The table lists elastic constant C44, lattice parameter a, formation energy and shear modulus for 7 crystals of space group P4/mmm that contain nitrogen, calculated with LDA in Quantum ESPRESSO.

| crystal | C44 (GPa) | a (Å) | formation energy (eV/atom) | shear modulus (GPa) |
|---|---|---|---|---|
| ScAlN2 | 208 | 3.01 | −1.7901 | 185.55 |
| TiAlN2 | 202 | 2.90 | −1.7368 | 204.70 |
| Nb2CN | 149 | 3.10 | −1.0333 | 198.46 |
| YScN2 | 145 | 3.29 | −2.1367 | 147.54 |
| ScInN2 | 134 | 3.19 | −1.1079 | 127.90 |
| Li5InTeN2 | 15 | 4.23 | −0.5465 | 26.24 |
| Li5GaTeN2 | 15 | 4.25 | −0.6257 | 25.42 |

The largest lattice parameter a belongs to Li5GaTeN2 (4.25 Å), the smallest to TiAlN2 (2.90 Å). Crystals with a larger lattice parameter a mostly have a lower shear modulus. The trend fails for Nb2CN against ScAlN2. Lattice parameter a: 3.10 Å and 3.01 Å. Shear modulus: 198.46 GPa and 185.55 GPa. So Nb2CN has the larger lattice parameter a, yet its shear modulus is higher.